This table covers 7 crystals of three elements. Its columns hold the effective electron mass, mean nearest-neighbour distance and formation energy, which we obtain from r2SCAN+D3(BJ) calculations in the unnamed code.

| crystal | structure | electron mass (mₑ) | mean nearest-neighbour distance (Å) | formation energy (eV/atom) |
|---|---|---|---|---|
| Zn6Se5S | P31m | 0.14 | 2.391 | -0.85 |
| Sn4TeS7 | P3m1 | 0.44 | 2.602 | -0.52 |
| Li2SnF6 | P321 | 0.77 | 1.952 | -2.99 |
| Sr2SiO4 | I4/mmm | 0.54 | 2.020 | -3.15 |
| Li2SiF6 | P321 | 0.66 | 1.747 | -3.41 |
| Ga8Se5S3 | P3m1 | 0.23 | 2.405 | -0.73 |
| ZrSi3S8 | P-3m1 | 0.37 | 2.353 | -0.90 |

The formation energy is highest for Sn4TeS7 and lowest for Li2SiF6: -0.52 eV/atom against -3.41 eV/atom. The formation energy and the mean nearest-neighbour distance mostly go up together in this table. Compare Li2SnF6 and Sr2SiO4. The formation energy of Li2SnF6 is higher, -2.99 eV/atom against -3.15 eV/atom, but its mean nearest-neighbour distance is smaller: 1.952 Å against 2.020 Å.